Data for films that contain titanium: calculated density of states near the Fermi level and mean nearest-neighbour distance

Listed here are 14 films that contain titanium with their density of states near the Fermi level and mean nearest-neighbour distance. These are calculated values, obtained with PBEsol in VASP, not measurements.

\begin{tabular}{lrrrr}
\hline
crystal & crystal structure & film & DOS within 0.2 eV of the Fermi level (states/eV per atom) & mean nearest-neighbour distance (Å) \\
\hline
HfTiRuN3(010) & Imm2 & 6.2 Å & 0.15 & 2.025 \\
Hf2TiCN2(11-20) & P3m1 & 9.5 Å & 0.39 & 2.129 \\
Zr2HfTi3N6(100) & C2/m & 14.0 Å & 0.42 & 2.096 \\
Ti5MoN6(100) & C2/m & 13.4 Å & 0.45 & 2.057 \\
Hf2TiN3(001) & Immm & 14.0 Å & 0.51 & 2.147 \\
TiPdSi2(001) & P2\_1/m & 13.7 Å & 0.56 & 2.424 \\
Ti2NbWO8(001) & Immm & 10.2 Å & 0.67 & 1.919 \\
Ti2AlCo2Ir(010) & Amm2 & 3.8 Å & 0.73 & 2.374 \\
HfTiC(010) & Cmmm & 7.6 Å & 0.90 & 2.152 \\
TiMo(010) & Cmmm & 9.3 Å & 1.16 & 2.646 \\
Ti2W3(110) & – & 11 Å, Ti at the surface & 1.17 & 2.692 \\
TiAl(110) & P4/mmm & 5.9 Å & 1.24 & 2.767 \\
ZrHfTi6(0001) & – & 9 Å, Zr at the surface & 1.58 & 2.751 \\
Ti3Nb2(0001) & – & 12 Å, Nb at the surface & 1.75 & 2.866 \\
\hline
\end{tabular}

As a rule, crystals with a higher density of states near the Fermi level also have a larger mean nearest-neighbour distance, though the tendency is not strict. Compare Ti2NbWO8(001) with Hf2TiCN2(11-20): the density of states near the Fermi level of Ti2NbWO8(001) is higher (0.67 states/eV per atom against 0.39 states/eV per atom), while its mean nearest-neighbour distance is smaller (1.919 Å against 2.129 Å). This runs against the tendency. HfTiC(010) and TiPdSi2(001) likewise go against the tendency. Of the two, HfTiC(010) has the higher density of states near the Fermi level (0.90 states/eV per atom, compared with 0.56 states/eV per atom for TiPdSi2(001)), and still its mean nearest-neighbour distance of 2.152 Å is smaller than the 2.424 Å of TiPdSi2(001). The largest mean nearest-neighbour distance in the table belongs to Ti3Nb2(0001) (2.866 Å). The smallest mean nearest-neighbour distance belongs to Ti2NbWO8(001) (1.919 Å).